Here are 12 sheets that contain bromine with their ionisation energy and band gap. These values come from PBE+D3(BJ) calculations run in VASP.

```
crystal                              form  ionisation energy (eV)  band gap (eV)
CrBr2                            2 layers                     4.7           0.32
NiBr2       parallel, Br over a deeper Br                     5.9           0.67
AgSbBr4                          2 layers                     6.0           1.40
NbSeSBr2                     single layer                     5.2           1.47
ZrBrN              turned 180°, Br over N                     6.2           1.56
AuBr                             3 layers                     5.3           1.61
GdYBr6                       single layer                     7.5           2.35
LiBiBr2Cl2                       5 layers                     6.8           2.62
SrPbI2Br2                        2 layers                     6.6           2.83
Mg4I5Br3                     single layer                     6.4           3.71
YBr3                             2 layers                     7.4           3.84
CaHBr                            3 layers                     6.8           4.09
```

There is a general tendency for the band gap to be larger when the ionisation energy is higher, but it is a tendency, not a strict rule. For GdYBr6 and Mg4I5Br3, the ionisation energy is 7.5 eV and 6.4 eV, and the band gap is 2.35 eV and 3.71 eV. Here the crystal with the higher ionisation energy has the smaller band gap, against the tendency. Of all the entries, CrBr2 has the lowest ionisation energy (4.7 eV), while GdYBr6 has the highest (7.5 eV).